### Distance to the site's neighbours and change in volume per atom for a set of point defects in crystals that contain gold

Using PET-OMat-S in UPET, I worked out the distance to the site's neighbours and change in volume per atom for 11 point defects in crystals that contain gold, and these calculated values make up the table below.

\begin{tabular}{lrrrr}
\hline
crystal & crystal structure & defect & mean distance to neighbours (Å) & change in volume (\%) \\
\hline
Au5Sn & R32 & Ni-doped, cell of 24 atoms & 2.880 & -2.79 \\
AuPt3 & Cmmm & 16.7\% Ag & 2.848 & 1.44 \\
Zn5Au & P-62m & 20\% Al & 2.820 & 3.03 \\
In2Au & antifluorite & Hg-doped, cell of 24 atoms & 2.991 & 3.40 \\
Au4Ru & R-3m & 14.3\% Pt, +1.5\% biaxial strain in the (0001) plane & 2.941 & 0.38 \\
CuAu3 & P4/mmm & Fe-doped, cell of 32 atoms & 2.787 & 0.28 \\
AuPS4 & I-4 & Si-doped, cell of 24 atoms & 2.167 & 2.44 \\
LuInAu2 & Heusler & 25\% Sc & 2.936 & -1.13 \\
Na3AuS2 & R-3c & Mn-doped, cell of 24 atoms & 2.211 & 0.45 \\
AuBr & Fddd & 6.25\% S, +2\% biaxial strain in the (110) plane & 2.243 & -1.61 \\
Au2PbP2 & Cmcm & Mg-doped, cell of 30 atoms & 2.540 & 0.56 \\
\hline
\end{tabular}

Looking at the change in volume per atom, the two ends of the range are Hg-doped In2Au at 3.40 % and Ni-doped Au5Sn at -2.79 %. No clear trend links the change in volume per atom to the distance to the site's neighbours in this set of results.